Crystals that contain germanium and their density and volume per atom

Using tblite at the GFN1-xTB level, we obtain the density and volume per atom for 10 crystals that contain germanium. The table below summarizes them. The formula of each crystal fixes its mean atomic mass, so this column is not a computed result.

| crystal | structure | density (g/cm³) | volume per atom (Å³) | mean atomic mass (u) |
|---|---|---|---|---|
| Si7Ge | Cmm2 | 2.39 | 23.389 | 33.65 |
| Si4Ge3C3 | Imm2 | 3.77 | 16.148 | 36.63 |
| SiGe | Ama2 | 3.62 | 23.104 | 50.36 |
| Si3Ge2PbC2 | Cmm2 | 5.54 | 17.277 | 57.59 |
| SiGe3 | Cc | 4.66 | 21.898 | 61.49 |
| Si3Ge4Sn | I2_12_12_1 | 4.25 | 24.090 | 61.69 |
| Si3Ge3Sn2 | Pm | 4.47 | 25.080 | 67.45 |
| SiGe5Sn2 | Ima2 | 5.06 | 25.804 | 78.58 |
| SiGeSn2 | P-4m2 | 5.03 | 27.922 | 84.53 |
| GeSn5 | Cm | 5.73 | 32.151 | 111.03 |

Among these crystals, GeSn5 has the highest density, 5.73 g/cm³, and Si7Ge the lowest, 2.39 g/cm³. The table shows a general tendency for the density to rise as the mean atomic mass rises.

Si3Ge3Sn2 and Si3Ge2PbC2 depart from the trend. With a mean atomic mass of 67.45 u, Si3Ge3Sn2 exceeds Si3Ge2PbC2 (57.59 u), yet the density of Si3Ge3Sn2, 4.47 g/cm³, is lower than that of Si3Ge2PbC2, 5.54 g/cm³. Although the atoms of Si3Ge3Sn2 weigh more than those of Si3Ge2PbC2, Si3Ge3Sn2 has the lower density. Its atoms occupy more space, 25.080 Å³ against 17.277 Å³, and this outweighs their greater mass. Averaged over the 5 crystals that contain tin, the density is 4.91 g/cm³. For the rest of the table it is 4.00 g/cm³.